15 point defects in crystals that contain barium, each with its change in volume per atom and distance to the site's neighbours. The numbers come from my PBEsol calculations in VASP.

| crystal | crystal structure | defect | change in volume (%) | mean distance to neighbours (Å) |
|---|---|---|---|---|
| Ba2PbO4 | I4/mmm | 25% Cl | 28.3 | 2.5922 |
| BaTaO3 | R-3m | 14.3% La, −2% biaxial strain in the (111) plane | 3.8 | 2.2713 |
| BaTi2As2O | P4/mmm | Cl-doped, cell of 24 atoms | 3.4 | 2.3588 |
| BaLiF3 | cubic perovskite | Mg-doped, cell of 40 atoms | 2.1 | 1.9536 |
| BaLi2MgP2O8 | P-3 | As-doped, cell of 42 atoms | 1.5 | 1.7075 |
| BaPt | NiAs type | 6.25% Al | 1.4 | 2.5174 |
| Ba3Al2Si2 | Immm | 10% Ge | 0.2 | 2.5640 |
| BaHfAl6Ni4 | P6/mmm | Co-doped, cell of 36 atoms | -0.2 | 2.5298 |
| BaCuP | P6_3/mmc | S-doped, cell of 24 atoms | -0.4 | 2.5084 |
| BaMg2Tl | Heusler | Sn-doped, cell of 32 atoms | -0.4 | 3.3300 |
| BaSrAl8 | C2/m | Zn-doped, cell of 30 atoms | -0.6 | 2.6120 |
| BaSn5 | P6/mmm | 25% Sr | -0.9 | 3.6227 |
| BaB6 | Pm-3m | Sr-doped, cell of 28 atoms | -1.1 | 3.1086 |
| Ba2CaWS6 | I4/m | La-doped, cell of 30 atoms | -1.8 | 3.1386 |
| KBaNa4 | P-6m2 | 12.5% Hf | -9.2 | 3.5177 |

The distance to the site's neighbours ranges from 1.7075 Å for As-doped BaLi2MgP2O8 to 3.6227 Å for BaSn5 with 25% Sr. The distance to the site's neighbours and the change in volume per atom tend to move in opposite directions here.

One exception: Ba2PbO4 with 25% Cl has a larger distance to the site's neighbours than As-doped BaLi2MgP2O8, 2.5922 Å against 1.7075 Å, but its change in volume per atom is larger, 28.3 % against 1.5 %. Ba2PbO4 with 25% Cl and Zn-doped BaSrAl8 have nearly the same distance to the site's neighbours, 2.5922 Å and 2.6120 Å, but clearly different changes in volume per atom: 28.3 % and -0.6 %. Crystals that contain oxygen (4 of them) show a mean distance to the site's neighbours of 2.2325 Å. The others show 2.8548 Å.